## Point defects in crystals that contain selenium: calculated defect formation energy and density of states near the Fermi level

For 9 point defects in crystals that contain selenium, the defect formation energy and density of states near the Fermi level given below were obtained from r2SCAN+D3(BJ) calculations performed in VASP.

```
crystal     crystal structure                                             defect  defect formation energy (eV)  DOS within 0.4 eV of the Fermi level (states/eV per atom)
NiTeSe                   P3m1                       Te vacancy, cell of 26 atoms                         1.333                                                       0.52
NbMoSe2S2               P-6m2                Se-on-Mo antisite, cell of 24 atoms                         5.108                                                       0.52
Zr3TiTe7Se               P3m1  Se-on-Te antisite (site 7 of 7), cell of 36 atoms                        −0.454                                                       0.38
HfTaTeSe3                  Pm         Se vacancy (site 3 of 6), cell of 23 atoms                         3.172                                                       0.36
ZrHfTe2Se2               P2/m                       Zr vacancy, cell of 23 atoms                         6.086                                                       0.35
TaMoSe4                 P-6m2                  Ta interstitial, cell of 25 atoms                         1.542                                                       0.29
Hf5Te3Se7                P3m1         Te vacancy (site 3 of 3), cell of 44 atoms                         3.080                                                       0.29
TaMoSeS3                 P3m1                       Ta vacancy, cell of 23 atoms                         4.242                                                       0.19
PtSeS                    P3m1   S-on-Se antisite (site 2 of 4), cell of 36 atoms                        −0.145                                                       0.12
```

Sorting the crystals by density of states near the Fermi level does not produce any clear ordering in defect formation energy. All defects are taken as neutral. Their energies are given for atoms exchanged with the pure elements.